Below are the formation energy, mean nearest-neighbour distance and maximum zone-centre phonon frequency without LO shift of 13 crystals of space group I4/mmm. We calculated them with PET-OMat-S, using UPET.

\begin{tabular}{lrrr}
\hline
crystal & formation energy (eV/atom) & mean nearest-neighbour distance (Å) & max. phonon at Γ, no LO shift (cm⁻¹) \\
\hline
Al2InN3 & -0.543 & 2.03 & 709.02 \\
Ti4CN3 & -1.580 & 2.12 & 648.89 \\
ZrRu2N3 & -0.170 & 2.09 & 546.66 \\
YSc2InN4 & -1.292 & 2.32 & 522.78 \\
LaPd2P2 & -1.020 & 2.55 & 365.28 \\
SrAl4 & -0.234 & 2.81 & 353.87 \\
Ga2Fe9Si & -0.156 & 2.45 & 339.24 \\
LaMg2Zn2 & -0.247 & 2.83 & 263.11 \\
GdNi2Ge2 & -0.686 & 2.52 & 248.30 \\
ThCu2Ge2 & -0.497 & 2.60 & 240.26 \\
LaNi2Ge2 & -0.691 & 2.56 & 233.16 \\
ScAu2 & -0.836 & 2.89 & 206.83 \\
Ag3AuCl4 & -0.412 & 2.74 & 173.68 \\
\hline
\end{tabular}

Sorting by formation energy does not sort by mean nearest-neighbour distance. In this set they seem unrelated. Of all the crystals here, Ga2Fe9Si has the highest formation energy: -0.156 eV/atom. At the other end sits Ti4CN3, with -1.580 eV/atom.